**Band gap and Poisson's ratio of crystals with the wurtzite structure, computed values**

The band gap and Poisson's ratio of the 7 crystals with the wurtzite structure in the following table are calculated values, obtained with PBE as implemented in GPAW.

```
crystal,band gap (eV),Poisson's ratio
CuCl,0.540,0.3986
CuBr,0.439,0.3750
CuI,1.114,0.3344
InN,0.000,0.3111
InBi,0.000,0.3046
GeSn,0.000,0.2449
BSb,0.836,0.1509
```

The Poisson's ratio ranges from 0.1509 for BSb up to 0.3986 for CuCl. No evident connection between the band gap and the Poisson's ratio emerges from these data. Taken separately, the 3 crystals that contain copper average 0.3693 in Poisson's ratio, and the rest average 0.2529. The Poisson's ratio decreases step by step along the series CuCl 0.3986, CuBr 0.3750, CuI 0.3344.